Calculated band gap and lattice parameter a of crystals of space group I-42m that contain sulfur

We calculated the band gap and lattice parameter a of 13 crystals of space group I-42m that contain sulfur with vdW-DF3-opt2. The calculations were run in Quantum ESPRESSO. The results are in the table.

\begin{tabular}{lrr}
\hline
crystal & band gap (eV) & a (Å) \\
\hline
Cu2ZnSnS4 & 0.0 & 5.42 \\
Zn2GaAgS4 & 1.3 & 5.54 \\
BeAg2PbS4 & 0.0 & 5.45 \\
GaCd2AgS4 & 0.8 & 5.80 \\
BeAg2GeS4 & 0.6 & 5.06 \\
Cu2HgSnS4 & 0.0 & 5.59 \\
Li2CdSnS4 & 1.7 & 5.66 \\
MgCu2SnS4 & 0.2 & 5.53 \\
BeAg2SnS4 & 0.2 & 5.25 \\
CdCu2SnS4 & 0.0 & 5.58 \\
Mg2GaAgS4 & 2.0 & 5.73 \\
CdAu2SnS4 & 0.0 & 5.80 \\
HfBeAg2S4 & 1.8 & 5.39 \\
\hline
\end{tabular}

There is no clear trend between band gap and lattice parameter a in this set of crystals. We split the table into two groups. The 3 crystals that contain gallium have a mean band gap of 1.4 eV. The others average 0.5 eV.